**Calculated band gap, formation energy and mean nearest-neighbour distance of crystals of space group P2_13**

This table holds 6 crystals of space group P2_13. Each row gives the band gap, formation energy and mean nearest-neighbour distance, calculated with r2SCAN in VASP.

```json
[
  {"crystal": "TiGe", "band gap (eV)": 0.00, "formation energy (eV/atom)": -0.47, "mean nearest-neighbour distance (Å)": 2.633},
  {"crystal": "OsSi", "band gap (eV)": 0.62, "formation energy (eV/atom)": -0.38, "mean nearest-neighbour distance (Å)": 2.376},
  {"crystal": "PdBiTe", "band gap (eV)": 0.00, "formation energy (eV/atom)": -0.35, "mean nearest-neighbour distance (Å)": 2.777},
  {"crystal": "WGeO4", "band gap (eV)": 3.90, "formation energy (eV/atom)": -1.89, "mean nearest-neighbour distance (Å)": 1.809},
  {"crystal": "PdAsSe", "band gap (eV)": 0.00, "formation energy (eV/atom)": -0.39, "mean nearest-neighbour distance (Å)": 2.462},
  {"crystal": "RuGe", "band gap (eV)": 0.19, "formation energy (eV/atom)": -0.27, "mean nearest-neighbour distance (Å)": 2.451}
]
```

The table shows a trend. The band gap is usually smaller in crystals whose mean nearest-neighbour distance is larger.